The table below lists the density of states near the Fermi level and work function of 11 films that contain cobalt, calculated with r2SCAN+rVV10 in VASP. The geometries entering these calculations come from a prior relaxation with PBEsol.

\begin{tabular}{lrrrr}
\hline
crystal & crystal structure & film & DOS within 0.2 eV of the Fermi level (states/eV per atom) & work function (eV) \\
\hline
ThCo(001) & – & 8 Å, Co at the surface & 0.87 & 3.42 \\
Hf2Al3Co5(110) & – & 10 Å, Hf at the surface & 0.76 & 4.31 \\
CoSn(10-10) & P6/mmm & 15.1 Å & 0.68 & 4.40 \\
CoNi(11-20) & R-3m & 6.1 Å & 0.92 & 4.47 \\
MnCo2Sb(110) & Heusler & 8.4 Å & 0.49 & 4.47 \\
AlCoCuW(110) & P4mm & 3.9 Å & 0.64 & 4.48 \\
MnCdCoSi(110) & P4mm & 7.8 Å & 0.62 & 4.56 \\
Al2CoRu(110) & P4/mmm & 10.3 Å & 0.69 & 4.88 \\
CoNiSi2(110) & P4/mmm & 11.8 Å & 0.54 & 4.92 \\
CoNiSi4(100) & C2/m & 18.5 Å & 0.18 & 5.12 \\
CoNi2PtSi4(001) & P2\_1/m & 7.7 Å & 0.43 & 5.24 \\
\hline
\end{tabular}

On the whole, crystals with a higher density of states near the Fermi level tend to have a smaller work function, although the trend is not without exceptions. The tendency does not hold for Al2CoRu(110) and MnCo2Sb(110). With a higher density of states near the Fermi level (0.69 states/eV per atom against 0.49 states/eV per atom), Al2CoRu(110) still has a larger work function (4.88 eV against 4.47 eV). For the 4 crystals that contain silicon, the mean density of states near the Fermi level is 0.44 states/eV per atom, and for all the others it is 0.72 states/eV per atom. In the table, CoNi(11-20) has the highest density of states near the Fermi level and CoNiSi4(100) the lowest, with values of 0.92 states/eV per atom and 0.18 states/eV per atom respectively.